### Crystals that contain tin: volume per atom and elastic constant C11

This section reports calculated volume per atom and elastic constant C11 for 15 crystals that contain tin. All values come from PBE calculations carried out in SIESTA 5.4.2.

```
crystal            structure  volume per atom (Å³)  C11 (GPa)
SnO2                fluorite                 11.67      449.4
Si4SnC5                I-4m2                 11.70      426.8
SrTi2SnO6              Fm-3m                 12.24      304.5
SnPbO3      cubic perovskite                 14.36      260.6
BaSnO3      cubic perovskite                 14.97      251.7
Sc3SnN                 Pm-3m                 17.85      206.7
SnPbBi2O6                R-3                 17.36      131.4
SnSe               rock salt                 28.37      131.1
NiCu2AuSn4              P3m1                 19.76      123.8
Cu2PdSn                F-43m                 15.47      122.0
SnSiO4                 F-43m                 23.35      108.1
LiMgPdSn               F-43m                 17.52       97.8
Sn3N4                  I-43d                 15.35       90.1
CuSnP2                 I-42d                 22.03       83.6
K4SnTe4                P-43m                 42.80       24.8
```

Crystals with a higher elastic constant C11 tend, on the whole, to have a smaller volume per atom. An exception is SnSe compared with Sn3N4: although the elastic constant C11 of SnSe is higher (131.1 GPa against 90.1 GPa), its volume per atom is larger (28.37 Å³ against 15.35 Å³). The highest elastic constant C11 in the table belongs to SnO2 (449.4 GPa). The lowest elastic constant C11 belongs to K4SnTe4 (24.8 GPa).